## Longitudinal speed of sound and transverse speed of sound across crystals of space group Pmc2_1

This entry records longitudinal speed of sound and transverse speed of sound for 18 crystals of space group Pmc2_1. None of the values are measured: each comes from a PBEsol calculation in VASP 6.6.1.

| crystal | longitudinal speed of sound (km/s) | transverse speed of sound (km/s) |
|---|---|---|
| Na2SrCdSb2 | 3.3 | 1.79 |
| MgCdSe2 | 3.9 | 1.80 |
| TiWO5 | 3.3 | 1.83 |
| ZnCdSe2 | 3.9 | 1.91 |
| Zn2TeSe | 4.0 | 2.13 |
| MgZnSe2 | 4.4 | 2.14 |
| GaAlSb2 | 4.3 | 2.46 |
| AlTlPN | 4.8 | 2.53 |
| GaInAsN | 5.0 | 2.60 |
| PdPtSi2 | 5.3 | 2.73 |
| ZrIr2MoSi2 | 5.9 | 3.15 |
| SrCaH4 | 5.5 | 3.25 |
| GaInN2 | 6.2 | 3.36 |
| AlBAsN | 7.5 | 3.99 |
| NiRuSi2 | 7.2 | 4.03 |
| AlGaPN | 7.4 | 4.13 |
| Al2PN | 8.7 | 4.78 |
| AlBPN | 9.7 | 5.33 |

By and large, the transverse speed of sound rises with the longitudinal speed of sound. Crystals whose longitudinal speed of sound is higher tend to have a transverse speed of sound that is higher. Compare MgCdSe2 and TiWO5. Although MgCdSe2 has the higher longitudinal speed of sound (3.9 km/s, with 3.3 km/s for TiWO5), its transverse speed of sound is lower, at 1.80 km/s against 1.83 km/s. Splitting the table, the 4 crystals that contain phosphorus average 7.6 km/s in longitudinal speed of sound, and the rest average 5.0 km/s.